# Table of density and volume per atom for crystals of two elements

These are calculated values, not measured ones: density and volume per atom for 8 crystals of two elements, computed with PBE using VASP. The mean atomic mass column needs no calculation, since it is fixed by the formula.

| crystal | density (g/cm³) | volume per atom (Å³) | mean atomic mass (u) |
|---|---|---|---|
| SiB6 (P-62m) | 2.29 | 9.6 | 13.28 |
| Al4Co (Pm-3m) | 3.03 | 18.3 | 33.37 |
| BiS7 (P4/m) | 3.90 | 23.1 | 54.17 |
| Ge3Se2 (R-3c) | 4.28 | 29.2 | 75.17 |
| Ba3Au (P6_3/mmc) | 4.72 | 53.5 | 152.24 |
| MoH3 (Pm-3n) | 6.99 | 5.9 | 24.74 |
| CsRh4 (Im-3m) | 8.81 | 20.5 | 108.91 |
| W3B (Cu3Au type) | 16.65 | 14.0 | 140.58 |

The volume per atom ranges from 5.9 Å³ for MoH3 up to 53.5 Å³ for Ba3Au. There is a tendency for the volume per atom to be larger where the mean atomic mass is higher. The trend breaks for W3B and BiS7. Although W3B has the higher mean atomic mass of the two (140.58 u and 54.17 u), its volume per atom is smaller, at 14.0 Å³ against 23.1 Å³.